A look at substitution energy, change in volume per atom and maximum atomic spin moment in point defects in crystals that contain barium

What follows are the calculated substitution energy, change in volume per atom and maximum atomic spin moment of 7 point defects in crystals that contain barium. The method was PBEsol, and the program was the unnamed code.

```
crystal      crystal structure                      defect  substitution energy (eV)  change in volume (%)  max. spin moment of an atom (μB)
Ba2Mn3As2O2              I-4m2  Ge-doped, cell of 36 atoms                     0.927                 0.019                             3.484
Ba3Nb2O8                  R-3m  Hf-doped, cell of 26 atoms                     1.970                 0.919                             0.206
BaAl2Se2S2                Cccm  As-doped, cell of 28 atoms                     2.933                 0.541                             0.363
Ba3SrMo4O16                 P1   N-doped, cell of 48 atoms                     5.187                 0.226                             0.489
Ba2ZrSnO6               P4/mmm   N-doped, cell of 40 atoms                     5.288                 0.556                             0.576
Ba2LaTaO6                  R-3   N-doped, cell of 30 atoms                     5.379                 0.529                             0.614
BaGeB2O6                   R-3   P-doped, cell of 40 atoms                     6.746                 3.517                             0.293
```

Ge-doped Ba2Mn3As2O2 has the largest maximum atomic spin moment in the table. The smallest belongs to Hf-doped Ba3Nb2O8. In most cases, the crystals with the larger maximum atomic spin moment show the smaller change in volume per atom. N-doped Ba2ZrSnO6 and As-doped BaAl2Se2S2 go against this tendency. N-doped Ba2ZrSnO6 has the larger maximum atomic spin moment, 0.576 μB against 0.363 μB. Yet its change in volume per atom is larger, 0.556 % against 0.541 %.

Each defect is neutral. Its energy counts atoms as exchanged with the pure elements.